### Results for films that contain sodium: mean nearest-neighbour distance, minimum direct gap, electron affinity and ionisation energy

Calculations with r2SCAN in GPAW gave the mean nearest-neighbour distance, minimum direct gap, electron affinity and ionisation energy of the 9 films that contain sodium shown below.

```
crystal        crystal structure    film  mean nearest-neighbour distance (Å)  minimum direct gap (eV)  electron affinity (eV)  ionisation energy (eV)
NaBF4(001)                  Cmcm  10.3 Å                               1.5481                    9.055                   0.937                    9.72
NaBr(110)              rock salt  10.5 Å                               2.9083                    4.385                   1.801                    6.19
NaI(110)               rock salt   4.5 Å                               3.0354                    4.187                   1.903                    6.09
NaBeAs(11-20)           P6_3/mmc   5.7 Å                               2.3556                    1.703                   3.036                    4.67
Na2S(111)           antifluorite  11.3 Å                               2.8067                    2.973                   1.205                    4.18
Na4SeS(101)               P4/mmm   7.7 Å                               2.8278                    2.768                   1.395                    4.16
Na2TeO3(100)                Pma2   5.3 Å                               2.0702                    3.614                   0.895                    4.04
Na3Sb(0001)             P6_3/mmc   9.5 Å                               3.0848                    1.046                   1.853                    2.90
Na3Bi(0001)             P6_3/mmc  19.2 Å                               3.1572                    0.439                   2.420                    2.86
```

Crystals with a larger minimum direct gap tend to have a higher ionisation energy as well. Compare Na2TeO3(100) and NaBeAs(11-20). The minimum direct gap is larger for Na2TeO3(100) (3.614 eV) than for NaBeAs(11-20) (1.703 eV), while the ionisation energy is lower for Na2TeO3(100) (4.04 eV) than for NaBeAs(11-20) (4.67 eV). At the two ends of the range in ionisation energy stand NaBF4(001), with 9.72 eV, and Na3Bi(0001), with 2.86 eV.